### Calculated density and volume per atom for crystals that contain aluminium

For this part of the report we calculated the density and volume per atom of 10 crystals that contain aluminium using PBE in VASP 6.6.1, and the results are collected in the table. The mean atomic mass in the table is not a calculated result, since it follows directly from the formula.

\begin{tabular}{lrrrr}
\hline
crystal & structure & mean atomic mass (u) & density (g/cm³) & volume per atom (Å³) \\
\hline
AlC3 & Fm-3m & 16 & 3.01 & 8.70 \\
AlCdCl2 & I-4m2 & 53 & 2.90 & 30.08 \\
Al3Ga2Sb5 & Cm & 83 & 4.56 & 30.20 \\
Al5H & P4mm & 23 & 2.20 & 17.12 \\
Al3Ga2As5 & P1 & 60 & 4.18 & 23.65 \\
AlH2 & Pmmm & 10 & 0.90 & 17.82 \\
Al3C2 & P6\_3/m & 21 & 2.82 & 12.35 \\
Ba3Al & I4/mmm & 110 & 4.23 & 43.11 \\
Al2Cu & antifluorite & 39 & 4.02 & 16.17 \\
AlH7 & P6\_3/mcm & 4 & 0.62 & 11.38 \\
\hline
\end{tabular}

- The volume per atom ranges from 8.70 Å³ for AlC3 up to 43.11 Å³ for Ba3Al.
- In general, the mean atomic mass and the volume per atom go up together, although not in every case.
- Al3C2 and AlH2 depart from this pattern. The mean atomic mass is higher for Al3C2 (21 u) than for AlH2 (10 u), yet the volume per atom of Al3C2, at 12.35 Å³, is smaller than the 17.82 Å³ found for AlH2.

Because PBE tends to make volumes slightly too large, the densities it gives are usually slightly too low.